Table of formation energy and minimum direct gap for crystals that contain titanium

The table lists formation energy and minimum direct gap for 6 crystals that contain titanium, calculated with BEEF-vdW in VASP 6.6.1.

```
crystal              formation energy (eV/atom)  minimum direct gap (eV)
TiO2 (C2/m)                               -3.10                    2.877
TiO2 (I4_1/amd)                           -3.09                    2.392
TiO2 (rutile)                             -3.06                    1.811
HfTiGe2O8 (I-4)                           -2.42                    2.596
TiZnCu2Se2S2 (Fmm2)                       -0.70                    0.587
TiAlAgTe4 (I-4)                           -0.37                    0.947
```

- Of all entries, TiO2 (C2/m) reaches the largest minimum direct gap, 2.877 eV, while TiZnCu2Se2S2 has the smallest minimum direct gap, 0.587 eV.
- In this table, a higher formation energy usually comes with a smaller minimum direct gap.
- The tendency fails for HfTiGe2O8 compared with TiO2 (I4_1/amd). Its formation energy is higher (-2.42 eV/atom against -3.09 eV/atom), but its minimum direct gap is larger (2.596 eV against 2.392 eV).
- Although TiO2 (C2/m) and TiO2 (rutile) almost match in formation energy, at -3.10 eV/atom and -3.06 eV/atom, their minimum direct gaps differ clearly, at 2.877 eV and 1.811 eV.